Oxygen interstitials: maximum shift of a host atom, gap between filled and empty levels and defect formation energy

The table holds calculated maximum shift of a host atom, gap between filled and empty levels and defect formation energy. It covers 10 oxygen interstitials. The calculations used PBEsol in the unnamed code.

| crystal | crystal structure | defect | max. shift of a host atom (Å) | gap between filled and empty levels (eV) | defect formation energy (eV) |
|---|---|---|---|---|---|
| Th2SiGeO8 | I-4m2 | O interstitial, cell of 49 atoms | 0.97 | 4.21 | 1.3 |
| Y2CN2O2 | P6_3/mmc | O interstitial, cell of 43 atoms | 0.96 | 2.95 | 0.6 |
| AlIn3N4 | P-43m | O interstitial, cell of 33 atoms | 0.76 | 0.23 | 0.5 |
| LaY3O6 | P3m1 | O interstitial, cell of 31 atoms | 0.75 | 3.79 | 0.5 |
| Hf2GeSnO8 | Immm | O interstitial, cell of 37 atoms | 0.61 | 2.37 | 1.4 |
| B6PN5 | P31m | O interstitial, cell of 37 atoms | 0.60 | 2.31 | 3.3 |
| Al2Ga2GeO8 | C2/m | O interstitial, cell of 40 atoms | 0.58 | 2.76 | 2.4 |
| NaCoO2 | R-3m | O interstitial, cell of 29 atoms | 0.53 | 0.85 | 1.8 |
| Y2ScGaN4 | R3m | O interstitial, cell of 33 atoms | 0.49 | 0.56 | −0.2 |
| PbO2 | Pbcn | O interstitial, cell of 25 atoms | 0.45 | 0.00 | 3.0 |

The maximum shift of a host atom and the gap between filled and empty levels tend to rise together. A larger maximum shift of a host atom usually comes with a larger gap between filled and empty levels. Compare the O interstitial in AlIn3N4 and the O interstitial in Al2Ga2GeO8. The maximum shift of a host atom of the O interstitial in AlIn3N4 is larger: 0.76 Å against 0.58 Å. But its gap between filled and empty levels is smaller: 0.23 eV against 2.76 eV. For the 3 crystals that contain germanium, the gap between filled and empty levels averages 3.11 eV. The remaining crystals average 1.53 eV.